Computed outward shift of the neighbours and maximum shift of a host atom for tin vacancies

Collected here are the outward shift of the neighbours and maximum shift of a host atom of 11 tin vacancies. None of the values is taken from experiment, since each was obtained in a MACE-MPA-0 calculation with MACE.

<table>
<tr><th>crystal</th><th>crystal structure</th><th>defect</th><th>mean outward shift of neighbours (Å)</th><th>max. shift of a host atom (Å)</th></tr>
<tr><td>SiGe2Sn</td><td>Pm</td><td>Sn vacancy (site 1 of 3), cell of 23 atoms</td><td>-0.427</td><td>0.56</td></tr>
<tr><td>SnTe2</td><td>Fd-3m</td><td>Sn vacancy, cell of 23 atoms</td><td>-0.422</td><td>1.30</td></tr>
<tr><td>GeSn</td><td>P3m1</td><td>Sn vacancy (site 1 of 3), cell of 23 atoms</td><td>-0.396</td><td>0.43</td></tr>
<tr><td>Cu3Sn</td><td>P6_3/mmc</td><td>Sn vacancy, cell of 23 atoms</td><td>-0.092</td><td>0.13</td></tr>
<tr><td>Pt2Sn3</td><td>P6_3/mmc</td><td>Sn vacancy (10-fold site), cell of 29 atoms</td><td>-0.075</td><td>0.24</td></tr>
<tr><td>GeSn2Te2Se</td><td>P3m1</td><td>Sn vacancy (next to 6 Te), cell of 23 atoms</td><td>-0.020</td><td>0.38</td></tr>
<tr><td>Hf2SnC</td><td>P6_3/mmc</td><td>Sn vacancy, cell of 31 atoms</td><td>-0.001</td><td>0.03</td></tr>
<tr><td>SiGe3Sn2N8</td><td>Cm</td><td>Sn vacancy (4-fold site), cell of 27 atoms</td><td>0.040</td><td>0.11</td></tr>
<tr><td>Ca3SnO</td><td>Pm-3m</td><td>Sn vacancy, cell of 34 atoms</td><td>0.050</td><td>0.06</td></tr>
<tr><td>Sn3Pb3Se5S</td><td>P3m1</td><td>Sn vacancy (site 1 of 3), cell of 35 atoms</td><td>0.085</td><td>0.16</td></tr>
<tr><td>Sn4Pb2Se3S3</td><td>Pm</td><td>Sn vacancy (site 1 of 4), cell of 23 atoms</td><td>0.112</td><td>0.20</td></tr>
</table>

Within the table, the Sn vacancy in Sn4Pb2Se3S3 has the largest outward shift of the neighbours, at 0.112 Å, while the Sn vacancy in SiGe2Sn has the smallest, at -0.427 Å. As a rule, though not without exceptions, the crystals with a larger outward shift of the neighbours are those with a smaller maximum shift of a host atom.

One pair that departs from this trend is the Sn vacancy in Sn4Pb2Se3S3 and the Sn vacancy in Hf2SnC. Although the outward shift of the neighbours of the Sn vacancy in Sn4Pb2Se3S3 is larger (0.112 Å compared with -0.001 Å), its maximum shift of a host atom of 0.20 Å is larger than the 0.03 Å found for the Sn vacancy in Hf2SnC. The 3 crystals that contain selenium have a mean outward shift of the neighbours of 0.059 Å, while the remaining crystals average -0.165 Å. With outward shift of the neighbours values of -0.427 Å and -0.422 Å, the Sn vacancy in SiGe2Sn and the Sn vacancy in SnTe2 are nearly equal in this respect, while their maximum shift of a host atom values, 0.56 Å and 1.30 Å, are clearly apart.